For 17 crystals that contain zinc, the table gives the band gaps. These are calculated values, obtained with HSE06@PBE in GPAW. All calculations start from structures relaxed with PBEsol. Unlike the other columns, the mean atomic mass is taken from the formula rather than calculated.

```
crystal            band gap (eV)  mean atomic mass (u)
ZnCdTeSe (R3m)             1.543                 96.09
ZnSe2 (Pa-3)               1.629                 74.44
Zn3TeSeS (Imm2)            2.050                 72.46
ZnSe (P4_2/mnm)            2.484                 72.18
Zn4HgSe2S3 (Cm)            1.121                 71.62
Mg4ZnCdAs4 (Pm)            1.101                 57.47
Ca2ZnWO6 (Fm-3m)           4.850                 42.54
MgZn2SnO4 (Pm)             1.912                 42.22
Zn2GeSnO6 (C2/m)           3.308                 41.81
NaZnP (P4/nmm)             1.715                 39.78
MgZnCd2F8 (Immm)           5.741                 38.87
CaZnSO (Pmm2)              2.946                 38.38
ZnSiS3 (Cc)                3.547                 37.93
MgZnGa4O8 (F-43m)          4.606                 35.47
MgZn2O3 (I-4m2)            3.232                 33.84
MgZnO2 (P4/mmm)            3.484                 30.42
ZnSO4 (I-4)                6.658                 26.91
```

The band gap is largest for ZnSO4, with 6.658 eV, and smallest for Mg4ZnCdAs4, with 1.101 eV. In general, crystals with a larger band gap have a lower mean atomic mass, although the relation is only approximate. The trend does not hold for Ca2ZnWO6 and CaZnSO. With 4.850 eV against 2.946 eV, Ca2ZnWO6 has the larger band gap, and still its mean atomic mass, at 42.54 u, is higher than that of CaZnSO, at 38.38 u. The 5 crystals that contain selenium have a mean band gap of 1.765 eV, and the others one of 3.592 eV.